Here we have 11 germanium vacancies. For each one, the outward shift of the neighbours and maximum shift of a host atom were calculated with Tersoff in LAMMPS 22 Jul 2025.

| crystal | crystal structure | defect | mean outward shift of neighbours (Å) | max. shift of a host atom (Å) |
|---|---|---|---|---|
| Si5Ge3 | Cm | Ge vacancy (site 1 of 3), cell of 31 atoms | -0.667 | 2.62 |
| Si3Ge7 | R3m | Ge vacancy (site 1 of 7), cell of 39 atoms | -0.665 | 2.62 |
| SiGe15 | P3m1 | Ge vacancy (site 2 of 15), cell of 47 atoms | -0.634 | 2.58 |
| Si3Ge | Pmn2_1 | Ge vacancy, cell of 31 atoms | -0.128 | 0.59 |
| Si7Ge3 | R3m | Ge vacancy (site 3 of 3), cell of 29 atoms | -0.155 | 0.54 |
| SiGe7 | R3m | Ge vacancy (site 2 of 3), +1.6% biaxial strain in the (111) plane, cell of 31 atoms | 0.188 | 0.27 |
| Si11Ge3 | Cm | Ge vacancy (site 3 of 3), cell of 55 atoms | 0.204 | 0.23 |
| Si11Ge | P3m1 | Ge vacancy, cell of 47 atoms | 0.137 | 0.23 |
| Si9Ge | I-4 | Ge vacancy, cell of 39 atoms | 0.213 | 0.21 |
| Si13Ge3 | Cm | Ge vacancy (next to 3 Ge and 1 Si), cell of 31 atoms | 0.089 | 0.19 |
| Si5Ge7 | P3m1 | Ge vacancy (site 2 of 7), cell of 47 atoms | 0.140 | 0.15 |

Put the maximum shift of a host atom next to the outward shift of the neighbours. Where the maximum shift of a host atom is larger, the outward shift of the neighbours is mostly smaller. Compare the Ge vacancy in SiGe7 with the Ge vacancy in Si13Ge3. The maximum shift of a host atom is 0.27 Å for the Ge vacancy in SiGe7 and 0.19 Å for the Ge vacancy in Si13Ge3. The outward shift of the neighbours is 0.188 Å for the Ge vacancy in SiGe7 and 0.089 Å for the Ge vacancy in Si13Ge3. So here the trend breaks, since the outward shift of the neighbours of the Ge vacancy in SiGe7 is larger.